## Calculated ionisation energy and band gap of films that contain oxygen

Calculated ionisation energy and band gap are tabulated for 10 films that contain oxygen. Calculations were done with HISS in the unnamed plane-wave code. Structures were relaxed beforehand with r2SCAN, not with the method used here.

\begin{tabular}{lrrrr}
\hline
crystal & crystal structure & film & ionisation energy (eV) & band gap (eV) \\
\hline
BiVO4(101) & I4\_1/a & 14.0 Å & 7.3 & 4.13 \\
AuO(110) & P2\_1/c & 10.9 Å & 7.2 & 0.73 \\
Sr2FeO3(010) & Immm & 7.6 Å & 3.9 & 2.74 \\
V2O5(100) & Pmmn & 3.5 Å & 9.5 & 4.80 \\
Ba3IrO6(010) & C2/m & 12.0 Å & 5.6 & 2.45 \\
BaSrCa2Sb2O(100) & I4mm & 9.6 Å & 2.8 & 0.70 \\
Mg4NiO5(100) & C2/m & 12.8 Å & 4.5 & 0.98 \\
SiO2(101) & P4\_12\_12 & 8.2 Å & 10.7 & 8.38 \\
Cu2O(311) & Pn-3m & 7.6 Å & 6.0 & 1.03 \\
NiAsO4(110) & I4\_1md & 13.2 Å & 9.3 & 2.01 \\
\hline
\end{tabular}

SiO2(101) has the largest band gap in the table, at 8.38 eV. BaSrCa2Sb2O(100) has the smallest, at 0.70 eV. A larger band gap mostly goes with a higher ionisation energy here. The trend is not followed by Sr2FeO3(010) and AuO(110). The band gap of Sr2FeO3(010) is larger (2.74 eV, against 0.73 eV for AuO(110)), while the ionisation energy of Sr2FeO3(010), at 3.9 eV, is lower than the 7.2 eV of AuO(110).